# Computed maximum atomic spin moments of crystals of four elements

Using VASP with r2SCAN, the maximum atomic spin moments were calculated for 12 crystals of four elements, and the table below presents them side by side. The structures used here were not relaxed with the same method but had been relaxed beforehand with PBE+U. Mean atomic mass is included for comparison, but it comes from the formula and not from the calculations.

```
crystal       structure  max. spin moment of an atom (μB)  mean atomic mass (u)
Cs2K2Mn3O5          P-1                              4.39                 49.07
FeNi2SbO6        P2_1/c                              4.12                 39.10
Mn2ZnCr2O8         Cmce                              3.93                 31.33
KFePdF5            Imma                              3.80                 37.04
K2V2FeO7        P-42_1m                              3.61                 28.99
Li2CoOF3           C2/m                              2.89                 20.83
Rb4Fe2NiO6         C2/m                              2.73                 46.79
Ba4CrRuO8        P4/mmm                              2.52                 59.31
Ca2Al3NiO8         P2_1                              1.96                 24.84
Ba2Sr2Ni3F14      P-62m                              1.76                 42.47
TiNi4SiO8         F-43m                              1.67                 31.34
Sr4V2BiO9            Cm                              1.24                 50.33
```

Of all the crystals in the table, Cs2K2Mn3O5 has the largest maximum atomic spin moment, at 4.39 μB, whereas Sr4V2BiO9 has the smallest maximum atomic spin moment, at 1.24 μB. The mean atomic mass does not appear to follow the maximum atomic spin moment in any clear way for these crystals. Among the crystals in the table, 3 contain potassium. Their mean maximum atomic spin moment is 3.93 μB, whereas the mean for the others is 2.54 μB.